# Computed effective hole mass, minimum direct gap and volume per atom of crystals of three elements

For 13 crystals of three elements we calculated the effective hole mass, minimum direct gap and volume per atom with GFN1-xTB in tblite, and the table collects the results. Unlike the other columns, the mean atomic mass is fixed by the formula alone.

```
crystal          hole mass (mₑ)  mean atomic mass (u)  minimum direct gap (eV)  volume per atom (Å³)
B2PN (Pmn2_1)             0.407                  16.7                     2.12                  8.81
TiSi4C5 (P3m1)            1.238                  22.0                     0.88                 11.29
TiSi4C5 (I-4m2)           1.096                  22.0                     0.89                 11.30
TiSi5C6 (R3)              3.497                  21.7                     1.07                 11.37
B3As2P (Imm2)             0.212                  35.5                     2.36                 12.69
AlB4P5 (Cm)               0.262                  22.5                     1.50                 13.67
W3MoS8 (Pmm2)             0.754                  75.3                     1.60                 17.16
W4SeS7 (P3m1)             0.757                  86.6                     1.49                 17.25
Si9SnC2 (P3)              0.965                  33.0                     0.85                 18.20
W2Se3S (Cm)               0.693                 106.1                     1.70                 18.24
W2Se3S (Pmn2_1)           0.734                 106.1                     1.60                 18.33
W4Se7S (Pm)               0.792                 110.0                     1.52                 18.59
NaAg4I5 (C2/m)            0.489                 108.9                     2.14                 29.20
```

The effective hole mass is largest for TiSi5C6 (3.497 mₑ) and smallest for B3As2P (0.212 mₑ). If you sort by effective hole mass, the minimum direct gap tends to drop as you go along. It is a tendency, not a strict rule. TiSi5C6 and Si9SnC2 go against the trend. TiSi5C6 has the larger effective hole mass of the two (3.497 mₑ versus 0.965 mₑ), but its minimum direct gap of 1.07 eV is larger than the 0.85 eV we get for Si9SnC2.